**Crystals that contain platinum and their calculated degree of spin polarisation near the Fermi level, maximum atomic spin moment and density of states near the Fermi level**

Calculations with RPBE in GPAW 26.7.0 give the degree of spin polarisation near the Fermi level, maximum atomic spin moment and density of states near the Fermi level for the 10 crystals that contain platinum in the table below. The atomic positions and cell shapes come from an earlier relaxation with PBE. The mean atomic mass is fixed by the composition, so it is given here without any calculation.

```
crystal             degree of spin polarisation (%)  mean atomic mass (u)  max. spin moment of an atom (μB)  DOS within 0.2 eV of the Fermi level (states/eV per atom)
MnCoPd3Pt3 (P-4m2)                            23.47                 127.3                               3.8                                                      1.096
CoCu2Pt (Cmmm)                                69.76                  95.3                               1.8                                                      1.059
Fe2Co3Pt3 (P-4m2)                             56.34                 109.2                               3.0                                                      0.785
Fe4Co3Pt (P4/mmm)                             64.85                  74.4                               2.8                                                      0.848
Fe2NiPt3 (P2/m)                               56.61                 125.9                               3.0                                                      0.938
Fe4PdPt3 (Cmmm)                               46.43                 114.4                               3.0                                                      0.656
Fe2PtRu (P4/mmm)                              25.03                 102.0                               3.0                                                      1.545
MnFePt2 (I-4m2)                               24.58                 125.2                               3.5                                                      0.735
Fe5Co3Pt2 (R-3m)                              73.13                  84.6                               2.9                                                      1.143
Fe5Ni3Pt2 (R-3m)                              77.06                  84.5                               2.9                                                      1.331
```

Of all the crystals in the table, Fe5Ni3Pt2 has the highest degree of spin polarisation near the Fermi level, 77.06 %, and MnCoPd3Pt3 the lowest, 23.47 %. The degree of spin polarisation near the Fermi level and the maximum atomic spin moment tend to move in opposite directions: crystals with a higher degree of spin polarisation near the Fermi level usually have a smaller maximum atomic spin moment. One exception: Fe5Ni3Pt2 has a higher degree of spin polarisation near the Fermi level than CoCu2Pt (77.06 % against 69.76 %), while its maximum atomic spin moment is larger (2.9 μB against 1.8 μB).